## Results for density of states near the Fermi level and maximum shift of a host atom of carbon interstitials

The table lists the density of states near the Fermi level and maximum shift of a host atom of 10 carbon interstitials, as calculated with LDA in VASP.

| crystal | crystal structure | defect | DOS within 0.4 eV of the Fermi level (states/eV per atom) | max. shift of a host atom (Å) |
|---|---|---|---|---|
| Cu | fcc | C interstitial, cell of 28 atoms | 0.311 | 0.1 |
| LuNi2B2C | I4/mmm | C interstitial, cell of 31 atoms | 0.368 | 0.1 |
| ZnPd | R-3m | C interstitial, cell of 33 atoms | 0.363 | 0.2 |
| WMo3N2 | Pmm2 | C interstitial, cell of 25 atoms | 0.533 | 0.2 |
| TaNbVC3 | P3m1 | C interstitial, cell of 25 atoms | 0.358 | 0.6 |
| Pt | R-3m | C interstitial, +2.4% biaxial strain in the (111) plane, cell of 28 atoms | 1.297 | 0.1 |
| Mo2BC | R-3m | C interstitial, cell of 29 atoms | 0.507 | 1.8 |
| Hf3Cu4Ge2 | P-62m | C interstitial, cell of 28 atoms | 0.308 | 0.3 |
| W2MoN3 | P-6m2 | C interstitial, cell of 25 atoms | 0.377 | 0.5 |
| HfN | rock salt | C interstitial, cell of 33 atoms | 0.262 | 1.4 |

The highest density of states near the Fermi level in the table is found for the C interstitial in Pt (1.297 states/eV per atom), the lowest for the C interstitial in HfN (0.262 states/eV per atom). Across these crystals, the density of states near the Fermi level gives no clear indication of the maximum shift of a host atom.